The gap between filled and empty levels and maximum atomic spin moment of 10 point defects in crystals that contain silicon were calculated with PBEsol in CP2K and are gathered in the table that follows. All structures were first relaxed with r2SCAN, and the properties were then calculated on those geometries.

```
crystal     crystal structure                             defect  gap between filled and empty levels (eV)  max. spin moment of an atom (μB)
SiGe4SnN8                 I-4         In-doped, cell of 28 atoms                                      0.08                             0.471
SiO2                   P3_221                           16.7% Sb                                      0.38                             0.492
MgSiO3                   C2/c         Au-doped, cell of 40 atoms                                      0.52                             0.541
ScGaSiGeO7                 P1          B-doped, cell of 44 atoms                                      0.40                             0.558
Zn4SiSnO8               F-43m          P-doped, cell of 56 atoms                                      0.00                             0.601
SiC                    P6_3mc  Co interstitial, cell of 73 atoms                                      0.00                             0.646
ZnSiO3                   Imm2                            16.7% N                                      0.23                             0.768
Si2N2O                 Cmc2_1          V-doped, cell of 40 atoms                                      0.44                             1.031
CdSiP2                  I-42d          V-doped, cell of 40 atoms                                      0.00                             2.908
Al2SiGeO7                  Cm         Fe-doped, cell of 44 atoms                                      0.35                             3.125
```

The 7 crystals that contain oxygen have a mean gap between filled and empty levels of 0.33 eV, while the remaining ones average 0.03 eV. Within this table there is no discernible connection between the gap between filled and empty levels and the maximum atomic spin moment.